# Calculated electron affinity and minimum direct gap for films with (001) faces that contain oxygen

Calculated values of electron affinity and minimum direct gap for 14 films with (001) faces that contain oxygen follow. All runs used LDA in CP2K 2026.2. Geometries were relaxed with PBE in a preceding step.

| crystal | crystal structure | film | electron affinity (eV) | minimum direct gap (eV) |
|---|---|---|---|---|
| La2SO6(001) | C2/c | 12.1 Å | 1.09 | 4.264 |
| ScAlO3(001) | C2/m | 19.2 Å | 2.79 | 3.849 |
| Na2SO4(001) | Fddd | 6.2 Å | 2.82 | 4.360 |
| PbSeO3(001) | P2_1/m | 12.8 Å | 2.97 | 3.126 |
| ZrO2(001) | I4_1/amd | 8.1 Å | 3.22 | 3.189 |
| MgSiO3(001) | C2/m | 22.2 Å | 3.97 | 2.429 |
| Al2O3(001) | C2/m | 5.5 Å | 4.03 | 2.845 |
| ZrTiO4(001) | P2/c | 7.7 Å | 4.18 | 2.331 |
| NaVO3(001) | C2/c | 11.2 Å | 4.34 | 2.836 |
| MgTi2O5(001) | Cmcm | 10.1 Å | 4.40 | 2.452 |
| ScGaO3(001) | C2/m | 17.6 Å | 4.60 | 2.337 |
| TiO2(001) | I4_1/amd | 12.1 Å | 5.21 | 1.667 |
| KIO4(001) | I4_1/a | 13.0 Å | 5.33 | 2.554 |
| GaInO3(001) | C2/m | 17.9 Å | 6.52 | 0.383 |

GaInO3(001) has the largest electron affinity in the table (6.52 eV), and La2SO6(001) has the smallest (1.09 eV). The minimum direct gap tends to be smaller where the electron affinity is larger. KIO4(001) runs against this: its electron affinity is larger than that of ZrTiO4(001) (5.33 eV against 4.18 eV), but its minimum direct gap is larger (2.554 eV against 2.331 eV).